Maximum zone-centre phonon frequency without LO shift, bulk modulus and formation energy in a set of crystals that contain mercury

What follows is a table of maximum zone-centre phonon frequency without LO shift, bulk modulus and formation energy for 10 crystals that contain mercury, computed with PBEsol in GPAW.

```
crystal	max. phonon at Γ, no LO shift (cm⁻¹)	bulk modulus (GPa)	formation energy (eV/atom)
HgCdTe2 (P3m1)	143.3	42	-0.2679
MgCdHgTe3 (P3m1)	252.0	40	-0.4522
Hg2Pd (P4/mmm)	180.8	88	-0.2000
CdHgSeS (P3m1)	254.3	55	-0.4103
ZnCdHgSe3 (Imm2)	202.7	56	-0.4727
Mg2Hg2SeS3 (P3m1)	344.3	56	-0.7945
Cd3HgSe2S2 (Pmm2)	270.0	57	-0.5022
HgZnTe2 (P-4m2)	173.9	46	-0.2742
ZnHg2Te3 (C2)	197.1	35	-0.1723
CdHg3Te3Se (Pmm2)	164.5	43	-0.2442
```

ZnHg2Te3 has the highest formation energy here (−0.1723 eV/atom), and Mg2Hg2SeS3 the lowest (−0.7945 eV/atom). By and large, the formation energy is lower for crystals whose maximum zone-centre phonon frequency without LO shift is higher. ZnHg2Te3 goes against this: its maximum zone-centre phonon frequency without LO shift is higher than that of HgCdTe2 (197.1 cm⁻¹ against 143.3 cm⁻¹), yet its formation energy is higher, −0.1723 eV/atom against −0.2679 eV/atom. If you take the 3 crystals that contain sulfur, their formation energy averages −0.5690 eV/atom, while the rest come to −0.2976 eV/atom.